### The maximum zone-centre phonon frequency without LO shift and density of crystals of two elements

For 8 crystals of two elements I calculated the maximum zone-centre phonon frequency without LO shift and density with MACE-MPA-0, using MACE, and the following table sets out the results. Unlike the other values, the mean atomic mass follows from the chemical formula and not from the calculations.

```json
[
  {"crystal": "ZrS2 (Fd-3m)", "mean atomic mass (u)": 51.8, "max. phonon at Γ, no LO shift (cm⁻¹)": 311, "density (g/cm³)": 3.5},
  {"crystal": "Ge5Sn7 (P3m1)", "mean atomic mass (u)": 99.5, "max. phonon at Γ, no LO shift (cm⁻¹)": 218, "density (g/cm³)": 5.5},
  {"crystal": "NiO (rock salt)", "mean atomic mass (u)": 37.3, "max. phonon at Γ, no LO shift (cm⁻¹)": 272, "density (g/cm³)": 6.5},
  {"crystal": "NbCu (WC type)", "mean atomic mass (u)": 78.2, "max. phonon at Γ, no LO shift (cm⁻¹)": 193, "density (g/cm³)": 8.2},
  {"crystal": "Fe3Cu5 (P4mm)", "mean atomic mass (u)": 60.7, "max. phonon at Γ, no LO shift (cm⁻¹)": 216, "density (g/cm³)": 8.4},
  {"crystal": "NiCu3 (I4/mmm)", "mean atomic mass (u)": 62.3, "max. phonon at Γ, no LO shift (cm⁻¹)": 244, "density (g/cm³)": 8.9},
  {"crystal": "Co3Ru (Cu3Au type)", "mean atomic mass (u)": 69.5, "max. phonon at Γ, no LO shift (cm⁻¹)": 185, "density (g/cm³)": 9.8},
  {"crystal": "NbW (CsCl type)", "mean atomic mass (u)": 138.4, "max. phonon at Γ, no LO shift (cm⁻¹)": 212, "density (g/cm³)": 13.5}
]
```

If we sort the table by maximum zone-centre phonon frequency without LO shift, Co3Ru comes at one end with 185 cm⁻¹ and ZrS2 at the other with 311 cm⁻¹. If I compare two crystals from the table, the one with the higher maximum zone-centre phonon frequency without LO shift more often than not has the lower density.

I would point to NiCu3 and NbCu as a case that goes against this. Although NiCu3 has the higher maximum zone-centre phonon frequency without LO shift (244 cm⁻¹, compared with 193 cm⁻¹), its density (8.9 g/cm³) is higher than that of NbCu (8.2 g/cm³). A near match in maximum zone-centre phonon frequency without LO shift, 216 cm⁻¹ for Fe3Cu5 and 212 cm⁻¹ for NbW, does not carry over to the density, which is 8.4 g/cm³ and 13.5 g/cm³.